Calculated values of mean nearest-neighbour distance and surface energy are reported here for 13 films with (110) faces. All calculations used MACE-MPA-0 as implemented in MACE.

```
crystal         crystal structure    film  mean nearest-neighbour distance (Å)  surface energy (J/m²)
Ta(110)                       bcc   9.3 Å                               2.8107                    2.2
Pt(110)                       fcc   9.8 Å                               2.7215                    2.1
Al2CoNi(110)               P4/mmm   4.1 Å                               2.4655                    1.9
Al5Cu3Ru2(110)               C2/m   4.0 Å                               2.4711                    1.7
TiAl(110)                  P4/mmm   7.9 Å                               2.7570                    1.6
ScZrCu2(110)               P4/mmm   6.8 Å                               2.7120                    1.3
Al2Cu(110)           antifluorite  12.3 Å                               2.4929                    1.1
SiO2(110)                  rutile  15.0 Å                               1.7579                    1.0
ZnCu(110)               CsCl type   8.4 Å                               2.5741                    1.0
Mg2CdAu(110)              Heusler   9.4 Å                               2.8573                    0.6
ZnSnAs2(110)                I-42d   4.1 Å                               2.5166                    0.5
In(110)                       bcc   8.1 Å                               3.2610                    0.3
LiPS3(110)                   C2/m  11.3 Å                               2.1310                    0.0
```

Within this set, surface energy does not follow mean nearest-neighbour distance in any clear way. With almost equal mean nearest-neighbour distance values, 2.8107 Å for Ta(110) and 2.8573 Å for Mg2CdAu(110), the two differ clearly in surface energy: 2.2 J/m² against 0.6 J/m².